**Calculated outward shift of the neighbours and maximum shift of a host atom for point defects in crystals that contain tungsten**

Using UPET with PET-OMAD-S, the outward shift of the neighbours and maximum shift of a host atom were calculated for 17 point defects in crystals that contain tungsten. The table shows the results.

| crystal | crystal structure | defect | mean outward shift of neighbours (Å) | max. shift of a host atom (Å) |
|---|---|---|---|---|
| W2Mo2Si7Ge | Pm | Si vacancy (site 7 of 7), cell of 23 atoms | -0.01 | 0.132 |
| WMo3N4 | P-6m2 | N vacancy (next to 6 Mo), cell of 31 atoms | -0.03 | 0.055 |
| W4MoN5 | P-6m2 | Mo vacancy, cell of 39 atoms | 0.01 | 0.137 |
| WMoB4 | P-3m1 | B vacancy (site 4 of 4), cell of 47 atoms | -0.08 | 0.085 |
| W2Ge3 | I4/mmm | Ge-on-W antisite, cell of 25 atoms | 0.05 | 0.136 |
| ReWO6 | P4/mmm | Re vacancy, cell of 31 atoms | 0.07 | 0.175 |
| TaWSi4 | Cmmm | Si vacancy (next to 5 Si, 3 Ta and 2 W), cell of 35 atoms | 0.00 | 0.077 |
| WMoN2 | P3m1 | Mo vacancy (site 1 of 2), cell of 31 atoms | 0.02 | 0.178 |
| MgW | Cmmm | Mg vacancy, −1.5% biaxial strain in the (001) plane, cell of 35 atoms | -0.09 | 0.424 |
| WSi2 | I4/mmm | W vacancy, −2.4% biaxial strain in the (001) plane, cell of 26 atoms | -0.03 | 0.044 |
| W2Mo | CdI2 type | W-on-Mo antisite, cell of 27 atoms | 0.00 | 0.003 |
| ReW3 | Pm-3n | Re-on-W antisite, cell of 32 atoms | 0.00 | 0.007 |
| HfWTe3S | – | Te-on-S antisite, sheet, cell of 36 atoms | 0.02 | 0.102 |
| PdPtW | Imm2 | Pd-on-W antisite, −1.2% biaxial strain in the (001) plane, cell of 27 atoms | 0.02 | 0.056 |
| Ti2TaWN2 | P4mm | Ti vacancy (site 1 of 2), cell of 23 atoms | 0.07 | 0.103 |
| WMoSi3Ge | P2_1/m | Si vacancy (next to 2 Ge, 2 Mo, 3 Si and 3 W), cell of 23 atoms | -0.02 | 0.148 |
| IrWO4 | Cmmm | Ir-on-W antisite, cell of 24 atoms | 0.04 | 0.087 |

No clear connection between outward shift of the neighbours and maximum shift of a host atom appears among the crystals listed.